Calculations with PBEsol in the unnamed code supplied the density of states near the Fermi level, work function and mean nearest-neighbour distance for the 13 films that contain zirconium listed here.

```
crystal           crystal structure                     film  DOS within 0.2 eV of the Fermi level (states/eV per atom)  work function (eV)  mean nearest-neighbour distance (Å)
Zr6GeBi2(10-10)               P-62m                   13.2 Å                                                       0.86                 3.8                                 2.82
ZrTaCu(100)                    I4mm                    7.2 Å                                                       1.07                 3.9                                 2.71
Zr2Rh(101)                   I4/mcm                    8.4 Å                                                       1.24                 3.8                                 2.65
ZrHf3Ta2Si4(100)                  –  14 Å, Zr at the surface                                                       0.74                 3.8                                 2.56
ZrS(10-10)                        –   12 Å, S at the surface                                                       0.54                 3.8                                 2.56
ZrHfSi2(001)                      –  12 Å, Zr at the surface                                                       0.59                 3.2                                 2.54
ZrTiSi2(100)                 Pmn2_1                    3.7 Å                                                       0.73                 4.1                                 2.50
ZrC(110)                          –   8 Å, Zr at the surface                                                       0.47                 3.6                                 2.25
Zr3NbC2N2(11-20)               R-3m                    8.1 Å                                                       0.37                 3.1                                 2.17
ZrTi2C3(001)                      –  13 Å, Zr at the surface                                                       0.20                 3.7                                 2.13
ZrTi2N3(10-10)                P-3m1                    8.0 Å                                                       0.54                 4.1                                 2.02
Zr2TaB6(10-11)                    –  13 Å, Ta at the surface                                                       0.17                 4.6                                 2.01
ZrV2CN2(11-20)                 P3m1                    9.1 Å                                                       0.54                 3.5                                 1.97
```

As a rule, though not without exceptions, the density of states near the Fermi level rises with the mean nearest-neighbour distance. One departure from the rule concerns Zr3NbC2N2(11-20) and ZrV2CN2(11-20). Although Zr3NbC2N2(11-20) has the larger mean nearest-neighbour distance (2.17 Å, compared with 1.97 Å), its density of states near the Fermi level of 0.37 states/eV per atom is lower than the 0.54 states/eV per atom of ZrV2CN2(11-20).

The comparison of ZrS(10-10) with ZrTiSi2(100) yields a further exception. Here ZrS(10-10) shows the larger mean nearest-neighbour distance, 2.56 Å against 2.50 Å for ZrTiSi2(100), and still its density of states near the Fermi level is lower, namely 0.54 states/eV per atom rather than 0.73 states/eV per atom. For the 4 members of the table that contain carbon, the mean density of states near the Fermi level comes to 0.40 states/eV per atom. The other crystals reach a mean of 0.72 states/eV per atom.